Listed in the table are the density and volume per atom of 10 crystals that contain thallium, computed with PET-OMat-S using the UPET code. The column with the mean atomic mass follows from the formula alone, not from the calculations.

\begin{tabular}{lrrrr}
\hline
crystal & structure & density (g/cm³) & mean atomic mass (u) & volume per atom (Å³) \\
\hline
LaTl & CsCl type & 8.98 & 172 & 31.75 \\
GaTlTeSe & P4/mbm & 6.60 & 120 & 30.23 \\
YTlS2 & R-3m & 5.60 & 89 & 26.49 \\
Cs2VTlF6 & Fm-3m & 5.06 & 64 & 20.86 \\
TlH3 & ReO3 type & 5.67 & 52 & 15.18 \\
Ga2Tl2Te3Se & Pma2 & 6.67 & 126 & 31.42 \\
K2TlAgF6 & Fm-3m & 4.41 & 50 & 18.99 \\
TlCl & rock salt & 5.74 & 120 & 34.70 \\
Tl4SeS3 & Fmm2 & 7.24 & 124 & 28.47 \\
TiTl2AgF6 & Fm-3m & 6.36 & 68 & 17.71 \\
\hline
\end{tabular}

The volume per atom is largest for TlCl (34.70 Å³) and smallest for TlH3 (15.18 Å³). If you sort the table by volume per atom, you will find that a larger volume per atom generally means a higher mean atomic mass. TlCl and Ga2Tl2Te3Se are an example that does not fit. Although the volume per atom of TlCl is larger (34.70 Å³, versus 31.42 Å³ for Ga2Tl2Te3Se), its mean atomic mass is lower (120 u, versus 126 u). Averaged over the 3 crystals that contain fluorine, the volume per atom is 19.19 Å³. For the remaining crystals the average is 28.32 Å³.